Calculated mean nearest-neighbour distances for crystals that contain tin

Below you'll find mean nearest-neighbour distances for 9 crystals that contain tin. These are calculated values. I used SevenNet 0.13.0 with SevenNet-0. The mean atomic mass only depends on the formula. It isn't one of the calculated values.

```
crystal             mean atomic mass (u)  mean nearest-neighbour distance (Å)
Ge2SnO6 (C2)                        40.0                                 1.79
In2SiSnO7 (Cm)                      44.4                                 1.85
MgCd3SiSnO8 (R3m)                   45.5                                 1.94
Hf3SnO8 (P3m1)                      65.2                                 1.94
ZnSnN2 (R3m)                        53.0                                 2.07
Zr2SnPbO6 (P4/mmm)                  60.4                                 2.27
PdSn4 (Ccce)                       116.3                                 2.83
MgSn4Te2Se3 (Cm)                    99.1                                 2.86
SnPbSe2 (P4/nmm)                   121.0                                 2.96
```

There is a rough trend. A higher mean atomic mass mostly comes with a larger mean nearest-neighbour distance. The trend breaks for Hf3SnO8 and ZnSnN2. Their mean atomic masses are 65.2 u and 53.0 u, their mean nearest-neighbour distances 1.94 Å and 2.07 Å. So Hf3SnO8 has the higher mean atomic mass but a smaller mean nearest-neighbour distance.